The table below gathers 8 point defects in crystals that contain antimony and gives their maximum gap near the Fermi level and substitution energy, all calculated with rVV10 in VASP.

\begin{tabular}{lrrrr}
\hline
crystal & crystal structure & defect & max. gap near the Fermi level (eV) & substitution energy (eV) \\
\hline
Sb2TeSe2 & R3m & Si-doped, cell of 35 atoms & 0.231 & 0.97 \\
Sb2S3 & Pnma & Se-doped, cell of 40 atoms & 1.149 & 0.29 \\
GeBi2Sb2Te7 & P3m1 & Sn-doped, cell of 36 atoms & 0.284 & -0.09 \\
ScGe2SbTe5 & P3m1 & Ga-doped, cell of 36 atoms & 0.413 & -0.13 \\
GeSb2Te2Se2 & R3m & Pb-doped, cell of 28 atoms & 0.261 & -0.50 \\
Ge2Sb2Te5 & P-3m1 & Hf-doped, cell of 36 atoms & 0.609 & -1.10 \\
SbAsSe3 & Pnma & Mg-doped, cell of 40 atoms & 0.256 & -1.18 \\
Sb2Te3 & R-3m & Y-doped, cell of 35 atoms & 0.278 & -2.95 \\
\hline
\end{tabular}

- The largest maximum gap near the Fermi level in the table belongs to Se-doped Sb2S3, at 1.149 eV, while Si-doped Sb2TeSe2 sits at the other end with 0.231 eV.
- Knowing the substitution energy of a crystal here says little about its maximum gap near the Fermi level, as the two do not follow each other in any clear way.
- Averaged over the 3 crystals that contain selenium, the maximum gap near the Fermi level comes to 0.249 eV. The remaining crystals average 0.547 eV.

Each defect is neutral, and its energy is given for atoms traded with the pure elements.